We report the shear modulus, bulk modulus and mean nearest-neighbour distance of 20 crystals that contain zirconium, calculated at the MACE-MPA-0 level with MACE.

| crystal | structure | shear modulus (GPa) | bulk modulus (GPa) | mean nearest-neighbour distance (Å) |
|---|---|---|---|---|
| ZrTiSe2S2 | Cmmm | 31.23 | 74.04 | 2.507 |
| ZrS2 | I-42d | 7.98 | 13.33 | 2.436 |
| Zr2Hf4P5C | Cm | 84.03 | 137.77 | 2.483 |
| Zr2TiMoSi4 | Pm | 91.36 | 154.81 | 2.524 |
| ZrHfAs4 | Pmn2_1 | 67.65 | 109.38 | 2.727 |
| ZrTa2Ge3 | P-3m1 | 59.24 | 136.96 | 2.638 |
| ZrPtGe2 | Pmma | 47.65 | 123.52 | 2.681 |
| ZrTi5C2N2 | C2 | 96.50 | 198.50 | 2.117 |
| KLaZrTiO6 | P2/m | 87.62 | 159.18 | 2.131 |
| ZrZnCu2Se4 | I-42m | 9.58 | 55.94 | 2.474 |
| BaSc2ZrO6 | P2_1/c | 38.69 | 98.06 | 2.063 |
| Ba2Zr3PbO9 | P4/mmm | 79.49 | 154.15 | 2.291 |
| ZrZnSi | P-62m | 58.20 | 115.93 | 2.592 |
| ZrC | rock salt | 187.87 | 277.24 | 2.365 |
| SrSc2ZrO6 | Pmc2_1 | 69.81 | 156.40 | 2.127 |
| ZrTi3TaN5 | I4mm | 121.23 | 264.43 | 2.100 |
| Mg4ZrSiO8 | C2/m | 74.13 | 142.74 | 1.924 |
| ZrNbCrN3 | P3m1 | 103.70 | 256.61 | 2.156 |
| ZrHfSn2O8 | Pmmm | 85.40 | 192.29 | 2.098 |
| ZrPtSi2 | Pmn2_1 | 44.47 | 150.40 | 2.579 |

As a general tendency, the bulk modulus is higher in crystals whose shear modulus is higher. An exception appears for ZrHfAs4 and ZrPtSi2, where ZrHfAs4 has the higher shear modulus (67.65 GPa against 44.47 GPa) but a lower bulk modulus (109.38 GPa against 150.40 GPa).